The following table gives calculated values of change in volume per atom and distance to the site's neighbours for 12 point defects in crystals that contain aluminium. All values were obtained with PET-MAD-S 1.6 in UPET 0.3.1.

```
crystal      crystal structure                                           defect  change in volume (%)  mean distance to neighbours (Å)
Al2Cu                   I4/mcm                                         12.5% Cd                   3.7                             2.68
Al5AsP4                  I-4m2                       Sb-doped, cell of 30 atoms                   2.5                             2.58
AlRh                 CsCl type                                         6.25% Pt                   0.5                             2.62
Al5Ni                     C2/m  20% Ge, +4.5% biaxial strain in the (001) plane                   0.4                             2.83
Al5As4P                   Imm2                       Ge-doped, cell of 30 atoms                   0.4                             2.41
Sc3AlIn2N6                  Cm                                          8.33% O                   0.4                             2.30
Al4Cu15                 P4/mmm                                         3.33% Li                   0.3                             2.60
Al5Cu3                    Pmm2                                            5% Ga                   0.1                             2.71
Al5Mo                     R-3c                                         3.33% Ga                   0.0                             2.78
Al3Ga3As4P2               P3m1                                         16.7% Si                  -0.1                             2.38
Al3InN4                     Pm                       Sc-doped, cell of 32 atoms                  -0.5                             2.06
TiAl2                 I4_1/amd                       Mo-doped, cell of 24 atoms                  -0.9                             2.81
```

No clear relation between the distance to the site's neighbours and the change in volume per atom is evident in this table. At the extremes of the table are Al5Ni with 20% Ge, whose distance to the site's neighbours of 2.83 Å is the largest distance to the site's neighbours listed, and Sc-doped Al3InN4, whose distance to the site's neighbours of 2.06 Å is the smallest distance to the site's neighbours.